# Formation energy and mean nearest-neighbour distance, crystals that contain niobium

For 13 crystals that contain niobium, formation energy and mean nearest-neighbour distance as calculated with PBE using VASP 6.6.1.

```
crystal    structure  formation energy (eV/atom)  mean nearest-neighbour distance (Å)
TaNb3O8         Cmmm                      -2.569                               2.0287
NbInO4         I-4m2                      -2.119                               2.0351
Li8NbO6          R-3                      -2.030                               1.9380
Nb3Al3N8        R-3m                      -0.944                               1.9853
NbMoS3        P2_1/m                      -0.916                               2.4291
Nb2WCN2         Ima2                      -0.763                               2.2099
NbV5C3N3        P3m1                      -0.755                               2.0702
NbAlWN3        P-62m                      -0.649                               1.9602
NbIr3     Cu3Au type                      -0.626                               2.7727
TiNbAl6         C2/m                      -0.417                               2.7142
ScNbFe4        P-6m2                      -0.193                               2.5563
TaNb          P4/nmm                      -0.001                               2.8664
Nb2CoCu       P4/mmm                       0.009                               2.6883
```

On the whole, the larger the mean nearest-neighbour distance, the higher the formation energy. For NbInO4 the mean nearest-neighbour distance is larger than for NbAlWN3 (2.0351 Å, 1.9602 Å), but the formation energy is lower (-2.119 eV/atom, -0.649 eV/atom). Mean nearest-neighbour distance hardly separates NbInO4 and NbV5C3N3 (2.0351 Å, 2.0702 Å), but formation energy does (-2.119 eV/atom, -0.755 eV/atom). Whether each of these crystals can be made is not shown by such calculations, and some are known only on paper.